The maximum shift of a host atom, defect formation energy and maximum gap near the Fermi level reported here for 6 point defects in crystals that contain thallium are calculated values. They were obtained with the unnamed plane-wave code, using PBE.

```
crystal	crystal structure	defect	max. shift of a host atom (Å)	defect formation energy (eV)	max. gap near the Fermi level (eV)
Cs2Tl2Cl3F3	R3m	Cl vacancy, cell of 29 atoms	1.169	1.54	1.6
Tl3AsSe3	R3m	As interstitial, cell of 29 atoms	1.227	1.18	0.5
TlBr	rock salt	H interstitial, cell of 33 atoms	0.082	2.22	1.2
Tl3AsSe2S	Cm	Se vacancy, cell of 27 atoms	0.655	1.40	0.5
TlI	I4/mmm	I interstitial, +1% biaxial strain in the (001) plane, cell of 33 atoms	0.600	1.09	2.1
RbTl5BrCl5	Pmmm	Br-on-Cl antisite (site 1 of 3), cell of 24 atoms	0.067	0.22	2.6
```

Where the maximum shift of a host atom is larger, the maximum gap near the Fermi level is mostly smaller. One deviation from the trend is found when the Cl vacancy in Cs2Tl2Cl3F3 is compared with the H interstitial in TlBr: with a larger maximum shift of a host atom (1.169 Å against 0.082 Å), the Cl vacancy in Cs2Tl2Cl3F3 nevertheless has a maximum gap near the Fermi level that is larger (1.6 eV against 1.2 eV).